**A table of density, lattice parameter a and minimum direct gap for crystals of space group Pnma that contain oxygen**

This table lists the density, lattice parameter a and minimum direct gap of 8 crystals of space group Pnma that contain oxygen. The values were calculated with PBEsol in CP2K 2026.2.

\begin{tabular}{lrrr}
\hline
crystal & density (g/cm³) & a (Å) & minimum direct gap (eV) \\
\hline
ZrO2 & 3.2 & 6.513 & 4.2 \\
LuGaO3 & 9.0 & 5.521 & 3.6 \\
SiO2 & 2.9 & 5.161 & 5.9 \\
SrHfO3 & 7.7 & 5.760 & 4.2 \\
Cs2O & 5.0 & 6.971 & 1.5 \\
SrSnO3 & 6.2 & 5.814 & 1.9 \\
LaLuO3 & 8.3 & 5.989 & 4.5 \\
CaTiO3 & 4.0 & 5.451 & 2.4 \\
\hline
\end{tabular}

The density ranges from 2.9 g/cm³ for SiO2 to 9.0 g/cm³ for LuGaO3. In this table, the minimum direct gap and the density are not clearly related.